### Mean nearest-neighbour distance and density across crystals of space group I4/mmm that contain antimony

The mean nearest-neighbour distance and density below were calculated for 6 crystals of space group I4/mmm that contain antimony with LDA, using CP2K. The mean atomic mass column is derived from the formula, not computed.

```
crystal  mean atomic mass (u)  mean nearest-neighbour distance (Å)  density (g/cm³)
Sb2SeO2                  70.9                                2.432             7.10
BSb                      66.3                                2.467             7.25
Zr4Sb4C                  96.0                                2.616             5.45
Ca4Sb2O                  60.0                                2.626             4.14
In3Sb2P                 103.2                                2.793             6.92
Ca2Sb                    67.3                                3.132             3.77
```

- Of all entries, Ca2Sb has the largest mean nearest-neighbour distance (3.132 Å) and Sb2SeO2 the smallest mean nearest-neighbour distance (2.432 Å).
- A higher density tends to go with a smaller mean nearest-neighbour distance.
- Not all crystals follow this. BSb has a higher density than Sb2SeO2 (7.25 g/cm³ against 7.10 g/cm³) but a larger mean nearest-neighbour distance (2.467 Å against 2.432 Å).